### Table of effective hole mass, effective electron mass and band gap for crystals of space group P3m1 that contain sulfur

The table lists effective hole mass, effective electron mass and band gap for 8 crystals of space group P3m1 that contain sulfur, all calculated at the LAK level with VASP. Geometries come from an earlier relaxation with PBEsol.

| crystal | hole mass (mₑ) | electron mass (mₑ) | band gap (eV) |
|---|---|---|---|
| Zn3Cd3Se5S | 0.465 | 0.15 | 1.6 |
| Cd6TeS5 | 0.334 | 0.15 | 0.3 |
| Cd5HgSeS5 | 0.429 | 0.16 | 1.2 |
| ZnCd5SeS5 | 0.510 | 0.18 | 1.7 |
| MgCd5SeS5 | 0.525 | 0.20 | 1.9 |
| Zn6TeS5 | 0.333 | 0.22 | 1.0 |
| MgZn3TeS3 | 0.342 | 0.23 | 1.1 |
| Zn3Be3Se5S | 0.495 | 0.30 | 3.2 |

Of all entries, MgCd5SeS5 has the largest effective hole mass (0.525 mₑ) and Zn6TeS5 the smallest (0.333 mₑ). Crystals with a larger band gap mostly have a larger effective hole mass as well, though not in every case. Not every pair fits. Zn6TeS5 has 1.0 eV for the band gap and Cd6TeS5 has 0.3 eV, but the effective hole mass of Zn6TeS5 (0.333 mₑ) is smaller than that of Cd6TeS5 (0.334 mₑ). The 5 crystals that contain selenium have a mean effective hole mass of 0.485 mₑ. The others average 0.336 mₑ.